## Results for crystals of space group I4/m: maximum zone-centre phonon frequency without LO shift, formation energy, bulk modulus and Poisson's ratio

Each row of the table is one of 7 crystals of space group I4/m, with its maximum zone-centre phonon frequency without LO shift, formation energy, bulk modulus and Poisson's ratio as obtained from MACE-MPA-0 calculations in MACE.

```
crystal   max. phonon at Γ, no LO shift (cm⁻¹)  formation energy (eV/atom)  bulk modulus (GPa)  Poisson's ratio
Cu4TeSe5                                160.04                     -0.0181                75.9             0.34
Ag4Mo                                   151.95                      0.4975               100.6             0.34
ZnCd4O5                                 404.03                     -1.1853               129.2             0.34
ScHf4N5                                 484.63                     -1.8865               271.4             0.27
Ca4ZnO5                                 420.42                     -2.7309               109.0             0.26
Mg4ZnSe5                                213.87                     -1.0767                63.4             0.24
Mg4ZnO5                                 491.64                     -2.5598               153.7             0.23
```

As a general tendency, the Poisson's ratio and the maximum zone-centre phonon frequency without LO shift move in opposite directions: crystals whose Poisson's ratio is higher usually have a lower maximum zone-centre phonon frequency without LO shift. One exception is ScHf4N5 compared with Mg4ZnSe5: its Poisson's ratio is higher, 0.27 against 0.24, but its maximum zone-centre phonon frequency without LO shift of 484.63 cm⁻¹ is higher than the 213.87 cm⁻¹ of Mg4ZnSe5.